Calculated values of the mean nearest-neighbour distance and density follow for 13 crystals that contain phosphorus. The method is LDA, and the program is SIESTA. The mean atomic mass requires no calculation beyond the formula.

| crystal | structure | mean atomic mass (u) | mean nearest-neighbour distance (Å) | density (g/cm³) |
|---|---|---|---|---|
| BP | zinc blende | 20.9 | 1.96 | 3.01 |
| AlB2SbP2 | P3m1 | 38.7 | 2.12 | 3.90 |
| Ta3Nb3P2N4 | P1 | 78.3 | 2.25 | 10.66 |
| Ga2PN | P4/mmm | 46.1 | 2.35 | 5.85 |
| Ga3InAsP3 | P3m1 | 61.5 | 2.39 | 4.67 |
| GaInAsP | Pmc2_1 | 72.6 | 2.42 | 5.11 |
| ZnSnAsP | R3m | 72.5 | 2.44 | 5.15 |
| SrCaRu4P4 | Cmmm | 65.6 | 2.48 | 6.79 |
| Ta3NbP4 | C2 | 95.0 | 2.50 | 10.37 |
| CaCuP | P6_3/mmc | 44.9 | 2.52 | 4.30 |
| CdSnP2 | I-42d | 73.3 | 2.52 | 4.93 |
| ZrPI | P3m1 | 83.0 | 2.68 | 5.37 |
| TaSbP2I2 | P-6m2 | 103.1 | 2.77 | 6.61 |

The density ranges from 3.01 g/cm³ for BP to 10.66 g/cm³ for Ta3Nb3P2N4. A higher mean atomic mass generally goes with a higher density. An exception: CdSnP2, with a higher mean atomic mass than Ga2PN (73.3 u against 46.1 u), has a density of 4.93 g/cm³, which is lower than the 5.85 g/cm³ of Ga2PN. Density equals mean atomic mass over volume per atom. For CdSnP2 the mean atomic mass is larger than for Ga2PN, but the volume per atom is also larger, 24.7 Å³ against 13.1 Å³, and by a greater factor. Hence CdSnP2 is the less dense crystal. Averaged over the 3 crystals that contain tantalum, the density is 9.21 g/cm³. Averaged over the others, it is 4.91 g/cm³.

As a rule, LDA yields slightly smaller volumes than measured, and hence slightly higher densities.